**Crystals of three elements, formation energy and density**

Values for formation energy and density of 6 crystals of three elements come from PBEsol+D3(BJ) calculations run in Quantum ESPRESSO.

```
crystal,structure,formation energy (eV/atom),density (g/cm³)
BeAuSb,P6_3mc,0.0963,9.7
Mg3SbAs,Cmme,-0.3085,3.6
B2PN,Cm,-0.4385,2.9
CaLiH3,cubic perovskite,-0.6296,1.9
BaLiH3,cubic perovskite,-0.6624,4.2
Zn4Se3S,P-43m,-0.6631,5.3
```

BeAuSb tops the table in formation energy with 0.0963 eV/atom, while Zn4Se3S sits at the bottom with -0.6631 eV/atom. There is no clear relation between the density and the formation energy in this table.